## Calculated elastic constant C13 and mean nearest-neighbour distance for a set of crystals of space group P4/mmm that contain tin

Below are 11 crystals of space group P4/mmm that contain tin with their elastic constant C13 and mean nearest-neighbour distance. The values were calculated with PBE, using VASP 6.6.1.

```
crystal     C13 (GPa)  mean nearest-neighbour distance (Å)
TiGe2SnO6      103.01                                 2.11
NaLaSn2O6       88.84                                 2.20
SrCaSn2O6       75.63                                 2.21
Ba2Sn3PbO9      79.86                                 2.25
SrZr2SnO6       80.99                                 2.26
Ba2ZrSnO6       79.65                                 2.27
ZnSnPF          38.36                                 2.38
GeSnSeS         12.78                                 2.87
CuSn            73.30                                 2.93
Cd3SnTe4        24.54                                 3.05
LaPd2Sn         68.14                                 3.05
```

The elastic constant C13 is highest for TiGe2SnO6 (103.01 GPa) and lowest for GeSnSeS (12.78 GPa). There is a tendency for the mean nearest-neighbour distance to be smaller in crystals whose elastic constant C13 is higher. LaPd2Sn and GeSnSeS go against this. The elastic constant C13 of LaPd2Sn is higher (68.14 GPa against 12.78 GPa), but its mean nearest-neighbour distance is larger (3.05 Å against 2.87 Å). A further exception is SrZr2SnO6 compared with SrCaSn2O6. SrZr2SnO6 has the higher elastic constant C13 (80.99 GPa versus 75.63 GPa), while its mean nearest-neighbour distance of 2.26 Å is larger than that of SrCaSn2O6, which is 2.21 Å. The 6 crystals that contain oxygen have a mean elastic constant C13 of 84.66 GPa. For the others the mean is 43.42 GPa.